Values of mean nearest-neighbour distance and minimum direct gap in crystals that contain oxygen

The mean nearest-neighbour distance and minimum direct gap of 10 crystals that contain oxygen are given in the table. All of them were obtained from calculations with PBE+D3 in GPAW 26.7.0.

```
crystal           mean nearest-neighbour distance (Å)  minimum direct gap (eV)
CO2 (P6_222)                                     1.39                      6.3
SiP2O7 (P6_3/m)                                  1.56                      5.7
SiO2 (rutile)                                    1.78                      5.0
LiHO (P4/nmm)                                    1.30                      4.3
Mg3ZnO4 (Pmmm)                                   2.11                      3.5
AlInO3 (R32)                                     1.98                      2.8
Cs2HgO2 (I4/mmm)                                 2.35                      2.2
SnO2 (P6_222)                                    1.94                      2.0
SnO2 (I4_1/amd)                                  2.07                      1.9
CsAuO (Cmcm)                                     2.37                      1.7
```

- The minimum direct gap is largest for CO2 (6.3 eV) and smallest for CsAuO (1.7 eV).
- There is a tendency for a larger mean nearest-neighbour distance to go with a smaller minimum direct gap. It is a tendency, not a strict rule.
- Compare Mg3ZnO4 with SnO2 (P6_222): the mean nearest-neighbour distance is 2.11 Å for Mg3ZnO4 and 1.94 Å for SnO2 (P6_222), so Mg3ZnO4 has the larger mean nearest-neighbour distance. Even so, its minimum direct gap of 3.5 eV is larger than the 2.0 eV of SnO2 (P6_222).
- A further case is SiP2O7 compared with LiHO. Its mean nearest-neighbour distance is larger, 1.56 Å rather than 1.30 Å, while its minimum direct gap is larger, 5.7 eV rather than 4.3 eV.